## Surface energy and density of states near the Fermi level of films with (110) faces

The table below lists the surface energy and density of states near the Fermi level of 13 films with (110) faces, calculated with PBE in VASP.

```
crystal,crystal structure,film,surface energy (J/m²),DOS within 0.2 eV of the Fermi level (states/eV per atom)
LiInO(110),P4/mmm,10.7 Å,0.4,0.184
ZnAu(110),CsCl type,9.0 Å,0.7,0.252
Au2PbP2(110),Cmcm,9.5 Å,0.4,0.342
NaIn(110),CsCl type,16.1 Å,0.2,0.539
In(110),I4/mmm,19.5 Å,0.4,0.541
Nb4V2C3(110),C2/m,9.0 Å,3.0,0.725
AuPd(110),CsCl type,13.7 Å,1.1,0.747
Hf2NiRu(110),P4/mmm,9.1 Å,1.8,0.828
Mo5As4(110),I4/m,6.8 Å,1.1,0.872
TiTaRe2(110),Heusler,4.5 Å,2.9,1.200
Ru(110),fcc,8.1 Å,2.8,1.260
Pt3Ir(110),P4/mmm,4.0 Å,2.0,1.412
V(110),bcc,10.6 Å,2.4,1.685
```

The surface energy and the density of states near the Fermi level show a broad tendency to go together. Crystals with a higher surface energy mostly also have a higher density of states near the Fermi level. Against this tendency, Nb4V2C3(110) has a higher surface energy than Pt3Ir(110) (3.0 J/m² and 2.0 J/m²) but a lower density of states near the Fermi level (0.725 states/eV per atom and 1.412 states/eV per atom). The comparison between LiInO(110) and NaIn(110) yields an additional exception, since LiInO(110) combines the higher surface energy (0.4 J/m² versus 0.2 J/m²) with a density of states near the Fermi level that is lower than that of NaIn(110) (0.184 states/eV per atom versus 0.539 states/eV per atom). For the rest of the table the mean density of states near the Fermi level is 0.932 states/eV per atom, whereas for the 3 crystals that contain indium it is 0.421 states/eV per atom. The crystals V(110) and LiInO(110) mark the two ends of the range in density of states near the Fermi level, with 1.685 states/eV per atom and 0.184 states/eV per atom, respectively.